### Computed values of density of states near the Fermi level and formation energy for crystals of two elements

For 14 crystals of two elements, the density of states near the Fermi level and formation energy were calculated with PBE using VASP 6.6.1. The results are collected in the following table.

```
crystal  structure  DOS within 0.2 eV of the Fermi level (states/eV per atom)  formation energy (eV/atom)
Si3Ge           C2                                                      0.101                       0.170
Si2C         P-3m1                                                      0.172                       1.039
Re2C      P6_3/mmc                                                      0.237                      -0.073
Pt2Si       I4/mmm                                                      0.255                      -0.718
Zn5Sb          R32                                                      0.284                       0.093
Al2Ir       P4/mmm                                                      0.322                      -0.664
NbC      rock salt                                                      0.372                      -0.618
GaIn         I-4m2                                                      0.519                       0.096
TiW4          I4/m                                                      0.575                      -0.075
VO2       I4_1/amd                                                      0.671                      -2.340
FePd          C2/m                                                      0.697                      -0.047
MnCo     CsCl type                                                      0.874                      -0.035
Cr3In2        R-3m                                                      1.058                       0.350
Fe2Pd        P-3m1                                                      1.131                       0.081
```

The density of states near the Fermi level and the formation energy do not appear to be related in any clear way here. Of the crystals in the table, Fe2Pd has the highest density of states near the Fermi level (1.131 states/eV per atom) and Si3Ge the lowest (0.101 states/eV per atom). For the 3 entries that contain silicon, the density of states near the Fermi level averages 0.176 states/eV per atom. The remaining entries average 0.613 states/eV per atom.